# Calculated distance to the site's neighbours, substitution energy and change in volume per atom of zirconium-doped crystals

Using UPET with PET-OMAD-S, we calculated the distance to the site's neighbours, substitution energy and change in volume per atom of 7 zirconium-doped crystals. The table summarizes the values.

| crystal | crystal structure | defect | mean distance to neighbours (Å) | substitution energy (eV) | change in volume (%) |
|---|---|---|---|---|---|
| Ti2GeC | P6_3/mmc | Zr-doped, cell of 32 atoms | 2.23 | 0.3 | 1.603 |
| TiTaC2 | P4/mmm | Zr-doped, cell of 32 atoms | 2.23 | -0.1 | 1.123 |
| NbMo3N4 | P-6m2 | Zr-doped, cell of 32 atoms | 2.24 | -0.5 | 0.800 |
| ScTaC2 | R-3m | Zr-doped, cell of 28 atoms | 2.28 | 0.4 | 1.372 |
| HfTaC2 | R-3m | Zr-doped, cell of 28 atoms | 2.30 | 0.1 | 0.258 |
| YTaC2 | R-3m | Zr-doped, cell of 28 atoms | 2.31 | 0.2 | 1.308 |
| NbRh | P4/mmm | Zr-doped, cell of 32 atoms | 2.84 | -0.5 | 0.811 |

The mean substitution energy is 0.2 eV for the 4 crystals that contain tantalum, and -0.2 eV for all the others. The change in volume per atom and the substitution energy mostly move in the same direction. A crystal with a larger change in volume per atom usually also has a higher substitution energy. Comparing Zr-doped NbRh with Zr-doped HfTaC2 shows an exception. The change in volume per atom of Zr-doped NbRh is larger (0.811 % against 0.258 %), while its substitution energy is lower (-0.5 eV against 0.1 eV). All defects considered here are neutral. Their energies refer to atoms exchanged with the pure elements.